**Crystals of space group Immm: formation energy and volume per atom**

The table below lists the formation energy and volume per atom of 8 crystals of space group Immm, as calculated with vdW-DF-C09 in SIESTA. Unlike the other columns, the mean atomic mass is determined by the formula alone and was not calculated.

| crystal | formation energy (eV/atom) | mean atomic mass (u) | volume per atom (Å³) |
|---|---|---|---|
| NiAsSe | -0.030 | 70.86 | 17.8 |
| NiAsS | -0.172 | 55.23 | 16.2 |
| HgPb2Te3 | -0.277 | 166.30 | 31.9 |
| HgPb2Se3 | -0.474 | 141.98 | 27.2 |
| Ba3Al2Si2 | -0.506 | 74.59 | 30.4 |
| Ba3Al2Pb2 | -0.537 | 125.76 | 35.5 |
| HgPb2S3 | -0.580 | 118.53 | 24.4 |
| Sr2CuS3 | -1.712 | 55.83 | 23.1 |

As a rule, those crystals whose volume per atom is larger also have a mean atomic mass that is higher. An exception is Ba3Al2Si2 compared with HgPb2Se3. Its volume per atom is larger: 30.4 Å³ versus 27.2 Å³. Its mean atomic mass is lower: 74.59 u versus 141.98 u. Along the series HgPb2S3 24.4 Å³, HgPb2Se3 27.2 Å³, HgPb2Te3 31.9 Å³, which differ only in one element from the same group, the volume per atom becomes larger at each step.